# Density of states near the Fermi level and Fermi velocity for a set of crystals that contain vanadium

For this report I calculated the density of states near the Fermi level and Fermi velocity of 10 crystals that contain vanadium, using RPBE in SIESTA, and the results are gathered in the table below. The crystal structures had already been relaxed with PBE before these calculations were done. The column for mean atomic mass follows from the formula alone and did not need any calculation.

| crystal | DOS within 0.2 eV of the Fermi level (states/eV per atom) | mean atomic mass (u) | mean Fermi velocity (×10⁵ m/s) |
|---|---|---|---|
| TaV (P2_1/m) | 1.5 | 115.95 | 3.15 |
| VNiPt (Imm2) | 0.8 | 101.57 | 3.48 |
| VPtSi (half-Heusler) | 0.8 | 91.37 | 1.61 |
| TaVC2 (R-3m) | 0.4 | 63.98 | 4.86 |
| VCo2Si (Heusler) | 0.8 | 49.22 | 2.04 |
| VMoN2 (P4/mmm) | 0.8 | 43.73 | 3.57 |
| V2PC (P4/mmm) | 0.8 | 36.22 | 4.04 |
| V2CN (P4/mmm) | 0.7 | 31.98 | 4.46 |
| V2BC (P4/mmm) | 0.5 | 31.18 | 3.73 |
| ScVC2 (R-3m) | 0.2 | 29.98 | 4.13 |

The density of states near the Fermi level is highest for TaV, at 1.5 states/eV per atom, and lowest for ScVC2, at 0.2 states/eV per atom. In most cases a higher Fermi velocity goes with a lower density of states near the Fermi level. TaV goes against this. Its Fermi velocity is higher than that of VPtSi (3.15 ×10⁵ m/s against 1.61 ×10⁵ m/s), yet its density of states near the Fermi level is higher (1.5 states/eV per atom against 0.8 states/eV per atom). The mean density of states near the Fermi level is 0.5 states/eV per atom for the 5 crystals that contain carbon and 0.9 states/eV per atom for all the others.